This section looks at 9 films with (100) faces. For each of them, the mean nearest-neighbour distance and ionisation energy were calculated with PBE, using Quantum ESPRESSO 7.5.

| crystal | crystal structure | film | mean nearest-neighbour distance (Å) | ionisation energy (eV) |
|---|---|---|---|---|
| VPO4(100) | I-4 | 7.9 Å | 1.607 | 6.727 |
| MgSiO3(100) | C2/m | 10.4 Å | 1.785 | 6.546 |
| GeSnO4(100) | Pmn2_1 | 4.6 Å | 1.823 | 6.813 |
| LaVO4(100) | I4_1/amd | 7.5 Å | 1.836 | 6.969 |
| HfGeO4(100) | Cmmm | 9.8 Å | 1.922 | 7.662 |
| CdHg4Se5(100) | I-4m2 | 6.6 Å | 2.650 | 5.332 |
| Pb4TeS3(100) | C2/m | 7.1 Å | 2.775 | 5.232 |
| NaBiSeS(100) | Pmn2_1 | 8.4 Å | 2.810 | 4.514 |
| Pb5TeS4(100) | C2/m | 12.4 Å | 2.822 | 4.566 |

Crystals with a larger mean nearest-neighbour distance mostly have a lower ionisation energy, although this is a tendency and not a strict rule. HfGeO4(100) and VPO4(100) go against this tendency. HfGeO4(100) has the larger mean nearest-neighbour distance of the two (1.922 Å against 1.607 Å), but its ionisation energy (7.662 eV) is higher than that of VPO4(100) (6.727 eV). For the crystals that contain oxygen, 5 in total, the mean ionisation energy is 6.943 eV. For the rest it is 4.911 eV.